This table lists the elastic constant C11 and band gap of 13 crystals of four elements. All values were calculated with PBEsol in VASP.

<table>
<tr><th>crystal</th><th>C11 (GPa)</th><th>band gap (eV)</th></tr>
<tr><td>BaSr3Sb2O (I4mm)</td><td>85</td><td>0.7</td></tr>
<tr><td>ZnHg2Te2S (P3m1)</td><td>74</td><td>0.0</td></tr>
<tr><td>Li2MgC2O6 (R-3)</td><td>181</td><td>4.5</td></tr>
<tr><td>MgAl4PbO8 (F-43m)</td><td>225</td><td>2.0</td></tr>
<tr><td>SrPdPtAs2 (P4/nmm)</td><td>146</td><td>0.0</td></tr>
<tr><td>Al3CoNiPt (P4mm)</td><td>260</td><td>0.0</td></tr>
<tr><td>Ga4SbAs2P (I-42m)</td><td>107</td><td>0.5</td></tr>
<tr><td>MgHgGe2As4 (I-4)</td><td>85</td><td>0.0</td></tr>
<tr><td>ZnCd2Te2S (I-4m2)</td><td>80</td><td>0.6</td></tr>
<tr><td>BaSrHgAs2 (P3m1)</td><td>74</td><td>0.0</td></tr>
<tr><td>GaHgSbSe (R3m)</td><td>83</td><td>0.0</td></tr>
<tr><td>BaNaTi2O6 (P4/mmm)</td><td>299</td><td>0.0</td></tr>
<tr><td>HfMoN2F2 (P-4m2)</td><td>355</td><td>0.0</td></tr>
</table>

Split the table in two. The 4 crystals that contain mercury have a mean elastic constant C11 of 79 GPa. The others have a mean of 193 GPa. Now compare elastic constant C11 and band gap. In this table there is no clear relation between them.